Crystals of space group Pmma: density of states near the Fermi level and lattice parameter c

This memo reports density of states near the Fermi level and lattice parameter c for 9 crystals of space group Pmma. All values come from r2SCAN calculations in GPAW.

```
crystal  DOS within 0.2 eV of the Fermi level (states/eV per atom)  c (Å)
Pb2SO                                                        0.031   6.57
Ti2SiGe                                                      0.379   6.16
GeSn                                                         0.060   6.16
NbHg                                                         0.778   5.28
TaNbN2                                                       0.163   5.13
NbRh                                                         0.951   4.90
TiPd                                                         1.041   4.87
VPt                                                          0.978   4.80
Te                                                           0.523   4.51
```

A higher density of states near the Fermi level usually goes with a smaller lattice parameter c in this set. NbRh and Te go the other way. NbRh has the higher density of states near the Fermi level, 0.951 states/eV per atom against 0.523 states/eV per atom, and still its lattice parameter c is larger, 4.90 Å against 4.51 Å. At 1.041 states/eV per atom, the density of states near the Fermi level of TiPd is the highest in the set. Pb2SO has the lowest, 0.031 states/eV per atom.